The table below lists the calculated mean nearest-neighbour distance, density and extinction coefficient at 589 nm of 12 crystals of three elements. All values were obtained with r2SCAN in VASP.

```
crystal,mean nearest-neighbour distance (Å),density (g/cm³),extinction coefficient at 589 nm
MgAs3P (Pc),2.401,4.1,0.55
LaYO3 (cubic perovskite),2.325,5.8,0.00
SrSnO3 (I4/mcm),2.165,6.3,0.00
Mg3Cd5Si4 (P-43m),2.746,4.8,2.24
Mg3ZnSe4 (P-43m),2.512,3.7,0.00
In12FeOs3 (Amm2),2.651,9.3,1.56
ZnGeO3 (R-3),1.899,6.2,0.00
TiSnBr6 (Fm-3m),2.565,3.4,0.53
BaSnO3 (cubic perovskite),2.239,7.1,0.09
W2Mo4Si3 (C2),2.416,8.7,2.69
SrSnO3 (Imma),2.149,6.3,0.00
SrW2O6 (P-31m),2.038,7.1,0.01
```

The 6 crystals that contain oxygen have a mean extinction coefficient at 589 nm of 0.02, while the others average 1.26. In general, the mean nearest-neighbour distance is larger where the extinction coefficient at 589 nm is higher, although the trend is not strict. An exception is BaSnO3: its extinction coefficient at 589 nm is higher than that of Mg3ZnSe4 (0.09 against 0.00), yet its mean nearest-neighbour distance is smaller (2.239 Å against 2.512 Å).